**Maximum shift of a host atom, outward shift of the neighbours and defect formation energy across point defects in crystals that contain germanium**

Each row is one of 10 point defects in crystals that contain germanium, with its maximum shift of a host atom, outward shift of the neighbours and defect formation energy as calculated with LDA in CP2K 2026.2.

```
crystal,crystal structure,defect,max. shift of a host atom (Å),mean outward shift of neighbours (Å),defect formation energy (eV)
ZnGeSb2,I-42d,"Sb vacancy, cell of 31 atoms",0.519,-0.04,1.81
Si2GeC,P3m1,"C-on-Si antisite (3-fold site), cell of 36 atoms",0.662,-0.27,4.76
Si3Ge,C2,"Si-on-Ge antisite, cell of 24 atoms",0.039,-0.03,0.51
ZnGeP2,I-42d,"Zn vacancy, cell of 31 atoms",0.218,-0.21,2.97
Ge2Sb2Te5,P-3m1,"Te vacancy (next to 6 Ge), cell of 35 atoms",0.152,-0.06,2.43
Si3Ge4Sn,P3m1,"Si vacancy (site 1 of 3), cell of 31 atoms",0.454,-0.08,2.91
Si2Ge3Sn,P3m1,"Sn-on-Ge antisite (site 1 of 6), cell of 48 atoms",0.133,0.11,0.22
Ge2Sn,P-3m1,"Sn-on-Ge antisite (next to 4 Ge), cell of 24 atoms",0.141,0.11,-0.18
GeBi2Te4,R3m,"Te vacancy (next to 3 Bi and 3 Ge), cell of 27 atoms",0.192,-0.08,1.85
Zr4Co7Ge6,Im-3m,"Co vacancy (6-fold site), cell of 33 atoms",0.011,0.00,2.15
```

Nothing in the table has a maximum shift of a host atom above that of the C-on-Si antisite in Si2GeC, 0.662 Å, or below that of the Co vacancy in Zr4Co7Ge6, 0.011 Å. Most of the time, the crystal with the larger outward shift of the neighbours is the one with the smaller maximum shift of a host atom. Not every pair fits. With −0.04 Å, the Sb vacancy in ZnGeSb2 has a larger outward shift of the neighbours than the Te vacancy in GeBi2Te4 (−0.08 Å), and still its maximum shift of a host atom of 0.519 Å is larger than that of the Te vacancy in GeBi2Te4, 0.192 Å. We take neutral defects, and the energies refer to atoms exchanged with the pure elements.